## Surface energy and mean nearest-neighbour distance for a set of films that contain iridium

The surface energy and mean nearest-neighbour distance of 11 films that contain iridium were computed with MACE, using MACE-MPA-0, and are shown in the following table.

```
crystal          crystal structure    film  surface energy (J/m²)  mean nearest-neighbour distance (Å)
IrRuO4(100)                P-42_1m   6.7 Å                   1.58                               1.9400
IrWO4(010)                    Cmmm  10.1 Å                   0.83                               2.0204
PtIrSiGe(100)               Pmn2_1   5.4 Å                   1.49                               2.4043
TiIrSi2(010)                Pmc2_1   9.3 Å                   1.58                               2.4045
NiIrRu2Ge2(001)              P-4m2  18.7 Å                   1.56                               2.4939
CuIr(11-20)                WC type   4.0 Å                   2.13                               2.5095
CoIrRu(100)                   Imm2   6.7 Å                   2.65                               2.5361
AlIr(110)                CsCl type   8.4 Å                   1.90                               2.5675
IrRu(110)                   P4/mmm   9.6 Å                   2.88                               2.6286
Ir3W(10-10)               P6_3/mmc   4.8 Å                   2.90                               2.6317
Pt4Ir(001)                    I4/m   7.9 Å                   2.07                               2.7108
```

As a rule, the surface energy is higher where the mean nearest-neighbour distance is larger, though the rule is not strict. One exception is PtIrSiGe(100). Its mean nearest-neighbour distance is larger than that of IrRuO4(100) (2.4043 Å against 1.9400 Å), and still its surface energy, at 1.49 J/m², is lower than that of IrRuO4(100), at 1.58 J/m². Of the crystals in the table, Ir3W(10-10) has the highest surface energy (2.90 J/m²) and IrWO4(010) the lowest (0.83 J/m²).